Below you will find 8 crystals that contain lead, together with their band gaps. These numbers were calculated using ABINIT and LDA. A separate method, PBE+D3(BJ), was used to relax the crystal structures before these calculations were run. Unlike the other columns, the mean atomic mass is simply worked out from the formula of each crystal.

\begin{tabular}{lrr}
\hline
crystal & band gap (eV) & mean atomic mass (u) \\
\hline
PbI2 (P3m1) & 2.0 & 153.7 \\
Pb2CO2 (I-4m2) & 0.0 & 91.7 \\
TiPbBr6 (R3) & 1.4 & 91.8 \\
SiPbN2 (R3m) & 1.1 & 65.8 \\
SiPbCl6 (C2) & 3.3 & 56.0 \\
Pb2I3Br (P3m1) & 2.0 & 145.8 \\
SiPbI6 (C2) & 0.5 & 124.6 \\
TiPbI6 (R3) & 0.8 & 127.1 \\
\hline
\end{tabular}

For these crystals, the mean atomic mass and the band gap do not appear to be related in any clear way. Although Pb2CO2 and TiPbBr6 are almost level in mean atomic mass (91.7 u against 91.8 u), the band gap of Pb2CO2 is 0.0 eV and that of TiPbBr6 is 1.4 eV.